Table of surface energy and mean nearest-neighbour distance for films with (111) faces

This table lists the surface energy and mean nearest-neighbour distance of 16 films with (111) faces, as calculated with SevenNet-l3i5 in SevenNet.

| crystal | crystal structure | film | surface energy (J/m²) | mean nearest-neighbour distance (Å) |
|---|---|---|---|---|
| ThTl3(111) | Cu3Au type | 11.0 Å | 0.4 | 3.300 |
| TaAg3(111) | Cu3Au type | 4.8 Å | 0.8 | 2.820 |
| Rb2TeCl6(111) | Fm-3m | 18.3 Å | 0.0 | 2.797 |
| In2Pt(111) | antifluorite | 3.7 Å | 0.6 | 2.770 |
| Au3Pt(111) | Cu3Au type | 4.7 Å | 0.9 | 2.753 |
| Cu3Pd(111) | Cu3Au type | 8.6 Å | 1.2 | 2.599 |
| NiCu3(111) | Cu3Au type | 6.1 Å | 1.4 | 2.503 |
| Ni3Ge(111) | Cu3Au type | 10.2 Å | 1.5 | 2.492 |
| Ni(111) | fcc | 14.0 Å | 1.9 | 2.479 |
| Al2Pt(111) | antifluorite | 3.4 Å | 1.1 | 2.475 |
| Co(111) | fcc | 12.2 Å | 1.9 | 2.471 |
| AlNi3(111) | Cu3Au type | 4.1 Å | 1.8 | 2.446 |
| Fe3Pt(111) | Cu3Au type | 4.2 Å | 1.1 | 2.383 |
| CaF2(111) | fluorite | 9.4 Å | 0.4 | 2.371 |
| SnF2(111) | fluorite | 6.7 Å | 0.0 | 2.260 |
| Ag2O(111) | Pn-3m | 11.1 Å | 0.4 | 2.078 |

Of all entries, ThTl3(111) has the largest mean nearest-neighbour distance, at 3.300 Å, and Ag2O(111) the smallest, at 2.078 Å. Across the table, knowing the mean nearest-neighbour distance of a crystal says little about its surface energy. Close in mean nearest-neighbour distance (2.797 Å and 2.753 Å), Rb2TeCl6(111) and Au3Pt(111) are clearly apart in surface energy (0.0 J/m² and 0.9 J/m²).